# Calculated defect formation energy and maximum shift of a host atom of point defects in crystals that contain gallium

For 17 point defects in crystals that contain gallium, the defect formation energy and maximum shift of a host atom were calculated with PET-OMat-S using UPET, and the results are gathered in the following table.

| crystal | crystal structure | defect | defect formation energy (eV) | max. shift of a host atom (Å) |
|---|---|---|---|---|
| Cr2GaC | P6_3/mmc | Ga vacancy, cell of 31 atoms | 1.957 | 0.02 |
| Al7GaP2N6 | Cm | N vacancy (site 5 of 6), cell of 31 atoms | 3.479 | 0.17 |
| GaSe | – | Se-on-Ga antisite, sheet, cell of 36 atoms | 3.923 | 0.25 |
| Ga6SbAs5 | P3m1 | Ga vacancy (site 2 of 6), cell of 35 atoms | 2.776 | 0.26 |
| GaInSbAs | P3m1 | As vacancy (next to 1 Ga and 3 In), cell of 31 atoms | 2.121 | 0.35 |
| AlGa2AsN2 | P3m1 | As vacancy, cell of 23 atoms | -0.647 | 0.35 |
| Al2GaInN4 | Pm | Al vacancy (site 2 of 2), cell of 31 atoms | 8.735 | 0.37 |
| GaIn2Sb3 | P3m1 | In vacancy (site 2 of 2), cell of 23 atoms | 2.111 | 0.38 |
| Al3GaAsP3 | R3m | P vacancy (next to 1 Al and 3 Ga), cell of 31 atoms | 3.219 | 0.38 |
| Al3Ga3SbAs5 | P3m1 | As vacancy (site 2 of 5), cell of 47 atoms | 3.732 | 0.39 |
| GaInP2 | R3m | In vacancy, cell of 27 atoms | 3.696 | 0.39 |
| AlGaGeO5 | Pc | Al vacancy (5-fold site), cell of 31 atoms | 12.346 | 0.44 |
| Ga4As3P | R3m | P vacancy, cell of 31 atoms | 2.961 | 0.54 |
| AlGa5Sb3P3 | P3m1 | P interstitial, cell of 37 atoms | 1.770 | 1.17 |
| AlGa3AsN3 | P3m1 | Ga vacancy (next to 3 N), cell of 31 atoms | 0.200 | 2.15 |
| Al3GaB2N6 | Cm | Al interstitial, cell of 37 atoms | 1.379 | 2.20 |
| Ga3Sb2P | P3m1 | P vacancy, cell of 23 atoms | 2.200 | 2.31 |

Within this set, the P vacancy in Ga3Sb2P has the largest maximum shift of a host atom, at 2.31 Å, whereas the Ga vacancy in Cr2GaC has the smallest maximum shift of a host atom, at 0.02 Å. In this table, the maximum shift of a host atom and the defect formation energy do not appear to be related in any clear way.

The defects considered here are neutral, and their energies refer to atoms exchanged with the pure elements.